### Computed Debye temperature and maximum zone-centre phonon frequency without LO shift of crystals of two elements

Computed values of the Debye temperature and maximum zone-centre phonon frequency without LO shift are given for 20 crystals of two elements. We used PET-OMat-S within UPET.

```
crystal               elastic Debye temperature (K)  max. phonon at Γ, no LO shift (cm⁻¹)
InTe (rock salt)                                180                                 67.06
CdSe (rock salt)                                245                                 79.49
Ga2Pt (antifluorite)                            178                                150.72
TiPt3 (Cu3Au type)                              328                                168.24
Hf3Mn (P4/mmm)                                  221                                172.82
Nb6W (Fmmm)                                     204                                196.06
TiNi (CsCl type)                                316                                202.70
NiAg3 (P-6m2)                                   244                                213.68
HgSe (P3_221)                                   110                                217.43
Ni3Rh5 (Cmm2)                                   444                                254.33
Ni5Ir3 (Cmm2)                                   392                                255.17
TiMo6 (C2/m)                                    407                                259.14
PdRu4 (P-3m1)                                   449                                259.96
Co2Ni (I4/mmm)                                  487                                261.08
Fe2Ni3 (Immm)                                   460                                270.09
W5Ge3 (P6_3/mcm)                                266                                300.88
Ir2P (antifluorite)                             306                                303.21
MnSi2 (P4/mmm)                                  586                                454.13
MoN (P6_3/mmc)                                  726                                595.33
Fe2N3 (P-3m1)                                   665                               1255.68
```

A higher maximum zone-centre phonon frequency without LO shift usually goes with a higher Debye temperature in this set. HgSe and CdSe run against this trend. HgSe has the higher maximum zone-centre phonon frequency without LO shift (217.43 cm⁻¹ against 79.49 cm⁻¹). Yet its Debye temperature is lower (110 K against 245 K).